# Table of mean nearest-neighbour distance and surface energy, films with (10-10) faces

Listed here are 13 films with (10-10) faces together with their mean nearest-neighbour distance and surface energy, each calculated with PET-OMat-S in UPET.

```
crystal,crystal structure,film,mean nearest-neighbour distance (Å),surface energy (J/m²)
Pb6SeS5(10-10),P-3m1,7.3 Å,2.749,0.334
ZnS(10-10),P6_3mc,10.0 Å,2.282,0.504
SrAs(10-10),P-62m,7.1 Å,2.809,0.706
MnSb(10-10),NiAs type,10.6 Å,2.704,0.777
CrSb(10-10),NiAs type,13.9 Å,2.722,0.892
Mg2Zn3CdO6(10-10),P31m,5.0 Å,1.944,1.102
ScMn2(10-10),P6_3/mmc,12.6 Å,2.502,1.755
Ni(10-10),hcp,10.6 Å,2.436,2.058
MoC(10-10),NiAs type,7.5 Å,2.130,2.153
Sc2AlN3(10-10),P-3m1,5.3 Å,1.943,2.349
TiTaAlC(10-10),P-3m1,5.3 Å,2.258,2.500
TaVC2(10-10),R-3m,3.5 Å,2.059,2.566
HfTiC2(10-10),R-3m,5.5 Å,2.045,3.499
```

A larger mean nearest-neighbour distance generally goes together with a lower surface energy in this table. The tendency does not hold for TiTaAlC(10-10) and Mg2Zn3CdO6(10-10). Although the mean nearest-neighbour distance of TiTaAlC(10-10) is larger (2.258 Å, compared with 1.944 Å), its surface energy of 2.500 J/m² is higher than the 1.102 J/m² of Mg2Zn3CdO6(10-10). A similar mean nearest-neighbour distance does not imply a similar surface energy: ZnS(10-10) (2.282 Å) and TiTaAlC(10-10) (2.258 Å) have values of the surface energy of 0.504 J/m² and 2.500 J/m². SrAs(10-10) shows the largest mean nearest-neighbour distance, 2.809 Å, whereas Sc2AlN3(10-10) shows the smallest, 1.943 Å.